Current results on density, volume per atom and formation energy for crystals of the Cu3Au type

In this round I calculated density, volume per atom and formation energy for 12 crystals of the Cu3Au type using CP2K with PBE, and I list the values here. The mean atomic mass in the table is not a calculated result. It follows directly from the formula of each crystal.

| crystal | mean atomic mass (u) | density (g/cm³) | volume per atom (Å³) | formation energy (eV/atom) |
|---|---|---|---|---|
| LiSc3 | 35.45 | 2.505 | 23.5 | 0.2279 |
| Cr3Ge | 57.15 | 7.729 | 12.3 | 0.2164 |
| NbCo3 | 67.43 | 9.278 | 12.1 | -0.1328 |
| Nb3Ge | 87.84 | 8.374 | 17.4 | -0.1893 |
| Ni3Pt | 92.79 | 12.494 | 12.3 | -0.0780 |
| AgMo3 | 98.93 | 10.201 | 16.1 | 0.4369 |
| Rh3Ru | 102.45 | 12.043 | 14.1 | 0.0340 |
| Pd3Sn | 109.49 | 10.813 | 16.8 | -0.4297 |
| Nb3Pb | 121.48 | 10.215 | 19.7 | 0.2047 |
| Rh3Ir | 125.24 | 14.645 | 14.2 | 0.0016 |
| RhIr3 | 169.89 | 19.677 | 14.3 | 0.0012 |
| PdPt3 | 172.91 | 18.462 | 15.6 | -0.0169 |

In this table, the density and the volume per atom show no clear connection. I compute density as the mean atomic mass in u divided by the volume per atom in Å³, and multiply by 1.6605 to get g/cm³. Among these results, NbCo3 has the smallest volume per atom (12.1 Å³) and LiSc3 the largest volume per atom (23.5 Å³).